Calculated outward shift of the neighbours and maximum shift of a host atom of point defects in crystals that contain indium

For 17 point defects in crystals that contain indium, we calculated the outward shift of the neighbours and maximum shift of a host atom with PET-OMat-S in UPET, and the results are collected in the table below.

```json
[
  {"crystal": "InNi2SbO6", "crystal structure": "R3", "defect": "Sb vacancy, cell of 39 atoms", "mean outward shift of neighbours (Å)": 0.24, "max. shift of a host atom (Å)": 0.3},
  {"crystal": "AlIn2SbP2", "crystal structure": "Imm2", "defect": "In-on-Al antisite, cell of 30 atoms", "mean outward shift of neighbours (Å)": 0.16, "max. shift of a host atom (Å)": 0.2},
  {"crystal": "InP", "crystal structure": "zinc blende", "defect": "P vacancy, cell of 31 atoms", "mean outward shift of neighbours (Å)": -0.14, "max. shift of a host atom (Å)": 0.1},
  {"crystal": "AlInAsP", "crystal structure": "Pmm2", "defect": "As-on-In antisite, cell of 32 atoms", "mean outward shift of neighbours (Å)": -0.01, "max. shift of a host atom (Å)": 0.0},
  {"crystal": "In5SbP4", "crystal structure": "R3m", "defect": "Sb-on-In antisite (site 5 of 5), cell of 30 atoms", "mean outward shift of neighbours (Å)": 0.11, "max. shift of a host atom (Å)": 0.1},
  {"crystal": "InAlN2", "crystal structure": "P3m1", "defect": "Al-on-In antisite, cell of 36 atoms", "mean outward shift of neighbours (Å)": -0.20, "max. shift of a host atom (Å)": 0.2},
  {"crystal": "GaInSb2", "crystal structure": "P3m1", "defect": "Sb-on-In antisite, cell of 36 atoms", "mean outward shift of neighbours (Å)": 0.09, "max. shift of a host atom (Å)": 0.1},
  {"crystal": "GaIn2SbAs2", "crystal structure": "Imm2", "defect": "Sb-on-As antisite, cell of 30 atoms", "mean outward shift of neighbours (Å)": 0.14, "max. shift of a host atom (Å)": 0.2},
  {"crystal": "InPdSn", "crystal structure": "P3m1", "defect": "Sn-on-In antisite, cell of 27 atoms", "mean outward shift of neighbours (Å)": -0.05, "max. shift of a host atom (Å)": 0.1},
  {"crystal": "KInTe2", "crystal structure": "I4/mcm", "defect": "K-on-In antisite, cell of 32 atoms", "mean outward shift of neighbours (Å)": 0.49, "max. shift of a host atom (Å)": 0.5},
  {"crystal": "Sc2Al3In3N8", "crystal structure": "Cm", "defect": "In-on-Al antisite (site 3 of 3), cell of 32 atoms", "mean outward shift of neighbours (Å)": 0.21, "max. shift of a host atom (Å)": 0.2},
  {"crystal": "ScInSi2O7", "crystal structure": "C2", "defect": "O vacancy (site 3 of 4), cell of 32 atoms", "mean outward shift of neighbours (Å)": -0.35, "max. shift of a host atom (Å)": 0.3},
  {"crystal": "In2AsP", "crystal structure": "P-4m2", "defect": "P-on-As antisite, cell of 32 atoms", "mean outward shift of neighbours (Å)": -0.07, "max. shift of a host atom (Å)": 0.1},
  {"crystal": "Ga2In2As3P", "crystal structure": "R3m", "defect": "As vacancy (next to 4 Ga), cell of 31 atoms", "mean outward shift of neighbours (Å)": -0.10, "max. shift of a host atom (Å)": 0.6},
  {"crystal": "AlGaIn2O6", "crystal structure": "P-6m2", "defect": "O vacancy (next to 1 Al), cell of 29 atoms", "mean outward shift of neighbours (Å)": 0.17, "max. shift of a host atom (Å)": 0.2},
  {"crystal": "YAl2In2N5", "crystal structure": "R3m", "defect": "Al-on-In antisite (site 2 of 2), cell of 40 atoms", "mean outward shift of neighbours (Å)": -0.15, "max. shift of a host atom (Å)": 0.2},
  {"crystal": "Ga3InS6", "crystal structure": "R3", "defect": "In-on-Ga antisite (site 3 of 3), cell of 30 atoms", "mean outward shift of neighbours (Å)": 0.11, "max. shift of a host atom (Å)": 0.1}
]
```

The outward shift of the neighbours ranges from −0.35 Å for the O vacancy in ScInSi2O7 to 0.49 Å for the K-on-In antisite in KInTe2. The outward shift of the neighbours and the maximum shift of a host atom do not appear to be related in any systematic way here.